The table summarizes the density of states near the Fermi level and volume per atom computed for 11 crystals of two elements, using the r2SCAN+SOC method as implemented in the unnamed plane-wave code.

```
crystal  structure  DOS within 0.2 eV of the Fermi level (states/eV per atom)  volume per atom (Å³)
Si2N        rutile                                                        0.2                 22.85
AlAg5        P-62m                                                        0.3                 16.83
TaSi2       P6_222                                                        0.3                 14.40
GaMo3        Pm-3n                                                        0.4                 15.07
IrO2        rutile                                                        0.5                 10.66
CoSi          Pnma                                                        0.5                 11.35
Zr3C2        P-3m1                                                        0.5                 15.73
TaC          P-62m                                                        0.5                 12.11
PdSe2         Pnnm                                                        0.6                 20.80
TiPd          Pmma                                                        1.0                 15.43
TaNb6       I4/mmm                                                        1.5                 18.03
```

Within this table, the density of states near the Fermi level shows no systematic dependence on the volume per atom. For the 3 crystals that contain silicon, the density of states near the Fermi level averages 0.3 states/eV per atom, against 0.7 states/eV per atom for all other entries. The upper end of the density of states near the Fermi level range is occupied by TaNb6 (1.5 states/eV per atom) and the lower end by Si2N (0.2 states/eV per atom).